Computed work function and density of states near the Fermi level for films with (100) faces

The entries in the table are the work function and density of states near the Fermi level of 10 films with (100) faces, computed with WC in GPAW 26.7.0. The atomic positions and cell shapes had already been relaxed with r2SCAN before the present calculations.

```
crystal	crystal structure	film	work function (eV)	DOS within 0.2 eV of the Fermi level (states/eV per atom)
W2MoSi6(100)	C2/m	7.8 Å	4.5	0.57
WMoSi4(100)	Cmmm	9.0 Å	4.4	0.47
IrW(100)	Pmma	4.4 Å	5.0	0.88
Si2GeSnC2(100)	I-4m2	6.9 Å	4.5	0.25
NiRuMo(100)	C2/m	9.3 Å	4.5	1.04
BaMgSi(100)	P4/nmm	11.5 Å	2.9	0.30
Zr2TaGe2(100)	P4/mbm	3.5 Å	4.0	1.49
Ti2SiGe(100)	C2/m	8.7 Å	3.7	0.70
NiPtGe2(100)	Pmn2_1	3.6 Å	4.9	0.50
NiAg2Sn(100)	P4/nmm	8.4 Å	4.5	0.45
```

The density of states near the Fermi level ranges from 0.25 states/eV per atom for Si2GeSnC2(100) to 1.49 states/eV per atom for Zr2TaGe2(100). Between the density of states near the Fermi level and the work function there is no clear relation in this table. If we separate the 5 crystals that contain silicon from the others, their mean density of states near the Fermi level is 0.46 states/eV per atom against 0.87 states/eV per atom.